**Results for crystals that contain tungsten: densities of states near the Fermi level**

For 13 crystals that contain tungsten, we calculated densities of states near the Fermi level with PBEsol as implemented in Quantum ESPRESSO, and the results are collected below. For the structures, we relied on a prior relaxation with LDA. The mean atomic mass column is not a result of the calculations but follows from the formula.

```
crystal,structure,DOS within 0.2 eV of the Fermi level (states/eV per atom),mean atomic mass (u)
WMoN2,P6_3/mmc,0.3,77
TaNi3CuW,R3m,1.2,101
TaCuWMo3,R3m,0.7,119
HfCrW2N2,P4mm,0.3,104
TaCuRh3W,R3m,1.0,123
HfVW2N2,P4mm,0.4,104
TaCuIr3W,R3m,0.9,167
WMoN2,Pmm2,0.5,77
Sr2NbWO6,P4/m,0.2,55
TiWO4,I-4m2,0.3,49
RuWN2,Pmm2,0.5,78
ReWO6,P4/mmm,0.2,58
WC,zinc blende,0.5,98
```

The density of states near the Fermi level and the mean atomic mass move in the same direction for most of these crystals, with a higher density of states near the Fermi level generally meaning a higher mean atomic mass. The tendency does not hold for WMoN2 (Pmm2) compared with HfCrW2N2. Although the density of states near the Fermi level of WMoN2 (Pmm2) is higher, at 0.5 states/eV per atom against 0.3 states/eV per atom, its mean atomic mass of 77 u is lower than the 104 u of HfCrW2N2. Likewise, when we compare TaNi3CuW with TaCuWMo3, we see a higher density of states near the Fermi level for TaNi3CuW (1.2 states/eV per atom vs. 0.7 states/eV per atom) together with a lower mean atomic mass (101 u vs. 119 u). If we split the table, the 4 crystals that contain tantalum average 0.9 states/eV per atom in density of states near the Fermi level, the remaining ones 0.4 states/eV per atom.